Computed formation energy, density and volume per atom for a set of crystals of space group R-3m that contain silver

Using PBE as implemented in the unnamed code, we computed the formation energy, density and volume per atom of 9 crystals of space group R-3m that contain silver, and the table shows them side by side. Mean atomic masses are fixed by the formula alone and are not outputs of the calculations.

```
crystal    formation energy (eV/atom)  density (g/cm³)  volume per atom (Å³)  mean atomic mass (u)
CuAg3Cl4                      -0.3899            5.305                20.695                  66.1
LiAg3O2                       -0.5290            5.995                16.737                  60.4
CuAg3Br4                      -0.3119            6.234                23.532                  88.3
Al4NiAg3                      -0.0835            6.472                15.723                  61.3
LiAg4Sb2                      -0.0905            7.769                20.823                  97.4
CdAg4Sb2                       0.0690            8.395                22.251                 112.5
In2Ag3                         0.0282            8.928                20.580                 110.7
Ag3Au3Sn2                     -0.0405           12.052                19.839                 144.0
InAgAuPd                      -0.2183           12.129                18.006                 131.5
```

At the top stands InAgAuPd, whose density of 12.129 g/cm³ is the highest in the table. At the other end lies CuAg3Cl4, at 5.305 g/cm³. Sorting the table by density reveals a broad trend: crystals with a higher density mostly have a higher mean atomic mass too. The rule does not hold for every pair. LiAg3O2 has a higher density than CuAg3Cl4 (5.995 g/cm³ against 5.305 g/cm³), yet a lower mean atomic mass (60.4 u against 66.1 u). Density is mean atomic mass over volume per atom. For CuAg3Cl4 the volume term wins: its atoms take up 20.695 Å³ each against 16.737 Å³ for LiAg3O2, which more than offsets their greater mass and makes it the less dense of the two.

Compared with measurements, PBE usually gives slightly larger volumes and hence slightly lower densities.